Calculated maximum shift of a host atom and defect formation energy of tin vacancies in crystals that contain tin

The table below lists the maximum shift of a host atom and defect formation energy I have calculated so far for 18 tin vacancies in crystals that contain tin, using PBE in VASP 6.6.1.

| crystal | crystal structure | defect | max. shift of a host atom (Å) | defect formation energy (eV) |
|---|---|---|---|---|
| ZnSnBi2 | R3m | Sn vacancy, cell of 27 atoms | 1.24 | 1.3 |
| Si4GeSn2C5 | Pm | Sn vacancy (site 2 of 2), cell of 23 atoms | 0.83 | 3.4 |
| RbKSn2O3 | R-3m | Sn vacancy, cell of 27 atoms | 0.57 | 3.9 |
| HfSnO4 | Cmmm | Sn vacancy, +1.6% biaxial strain in the (100) plane, cell of 23 atoms | 0.49 | 11.1 |
| Zn2GeSnO6 | R3 | Sn vacancy, cell of 39 atoms | 0.47 | 8.7 |
| GeSn | P3m1 | Sn vacancy (site 2 of 4), cell of 31 atoms | 0.46 | 2.0 |
| Si3Ge5Sn2 | I-4m2 | Sn vacancy, cell of 29 atoms | 0.44 | 2.0 |
| Al2SnPbO6 | R3 | Sn vacancy, cell of 39 atoms | 0.39 | 4.7 |
| Ge3Sn3N8 | P-6 | Sn vacancy, cell of 27 atoms | 0.36 | 7.6 |
| SnPb2SeS2 | P3m1 | Sn vacancy, +1% biaxial strain in the (0001) plane, cell of 23 atoms | 0.28 | 1.6 |
| SiSn3O8 | C2/m | Sn vacancy (site 2 of 2), cell of 35 atoms | 0.23 | 10.1 |
| SnC | zinc blende | Sn vacancy, cell of 31 atoms | 0.22 | 6.0 |
| Si2SnC3 | P3m1 | Sn vacancy (site 2 of 2), cell of 35 atoms | 0.18 | 4.6 |
| Ni3Sn2PCl | R3m | Sn vacancy (7-fold site), cell of 27 atoms | 0.16 | 1.4 |
| MgSnN2 | P-6m2 | Sn vacancy, cell of 31 atoms | 0.15 | 6.2 |
| GeSn3O8 | Immm | Sn vacancy (site 2 of 2), cell of 23 atoms | 0.11 | 11.3 |
| Nb6SnPb | Pm-3 | Sn vacancy, cell of 31 atoms | 0.04 | 4.5 |
| Pd3Sn | Cu3Au type | Sn vacancy, cell of 31 atoms | 0.01 | 3.4 |

I see no clear relation between defect formation energy and maximum shift of a host atom in this table. The maximum shift of a host atom ranges from 0.01 Å for the Sn vacancy in Pd3Sn to 1.24 Å for the Sn vacancy in ZnSnBi2. All defects I consider are neutral. Their energies refer to atoms exchanged with the pure elements.